Crystals with the fluorite structure and their mean nearest-neighbour distance, elastic constant C11, elastic constant C12 and band gap

The table lists the mean nearest-neighbour distance, elastic constant C11, elastic constant C12 and band gap of 8 crystals with the fluorite structure. All values were calculated with optB88-vdW in SIESTA 5.4.2.

| crystal | mean nearest-neighbour distance (Å) | C11 (GPa) | C12 (GPa) | band gap (eV) |
|---|---|---|---|---|
| SrF2 | 2.525 | 126 | 46 | 6.73 |
| ZrSe2 | 2.864 | 166 | 48 | 0.00 |
| ZrS2 | 2.715 | 213 | 54 | 0.00 |
| PbF2 | 2.593 | 112 | 59 | 4.39 |
| CdF2 | 2.364 | 167 | 63 | 2.89 |
| HgF2 | 2.430 | 136 | 67 | 1.25 |
| ZrO2 | 2.217 | 533 | 101 | 3.26 |
| CoSi2 | 2.337 | 218 | 130 | 0.00 |

The mean nearest-neighbour distance and the elastic constant C12 tend to move in opposite directions. A larger mean nearest-neighbour distance mostly goes with a lower elastic constant C12. The tendency does not hold for ZrS2 and SrF2. The mean nearest-neighbour distance of ZrS2 is larger (2.715 Å, against 2.525 Å for SrF2). Its elastic constant C12 is higher (54 GPa, against 46 GPa).

The mean nearest-neighbour distance is largest for ZrSe2 (2.864 Å) and smallest for ZrO2 (2.217 Å). Consider ZrO2 2.217 Å, ZrS2 2.715 Å, ZrSe2 2.864 Å. One element goes down a group from each crystal to the next. The mean nearest-neighbour distance rises every time.